I calculated the band gaps of 11 crystals that contain selenium with PBE+D3. The program used was GPAW. The results are collected in the table. The structures used here come from an earlier relaxation with PBE+D3(BJ). The mean atomic mass column was not calculated. It comes from the formula of each crystal.

| crystal | mean atomic mass (u) | band gap (eV) |
|---|---|---|
| Al6Se5S (Cm) | 49.07 | 1.194 |
| Al4TeSe2S (P3m1) | 53.19 | 0.662 |
| GaSe (R3m) | 74.35 | 0.796 |
| SnSeS (P2/m) | 76.58 | 0.728 |
| GaAsTeSe2 (R3m) | 86.04 | 0.000 |
| GaSbTeSe2 (R3m) | 95.41 | 0.000 |
| Sb2TeSeS (R3m) | 96.43 | 0.420 |
| CuBiSe2 (P3m1) | 107.62 | 0.000 |
| ZnPbSe2 (P-6m2) | 107.63 | 0.160 |
| GaBiTeSe2 (R3m) | 112.85 | 0.000 |
| Bi4Sb4Te5Se6S (Pm) | 123.34 | 0.342 |

Crystals with a larger band gap tend to have a lower mean atomic mass. This is a general trend and not a strict rule. One exception can be seen when Bi4Sb4Te5Se6S is compared with GaAsTeSe2. Bi4Sb4Te5Se6S has the larger band gap, 0.342 eV against 0.000 eV. But its mean atomic mass is higher, 123.34 u against 86.04 u. Of the crystals in the table, 5 contain sulfur. Their mean band gap is 0.669 eV. The mean band gap of all others is 0.159 eV.

The band gaps here come from PBE+D3. Such band gaps are usually smaller than the measured ones.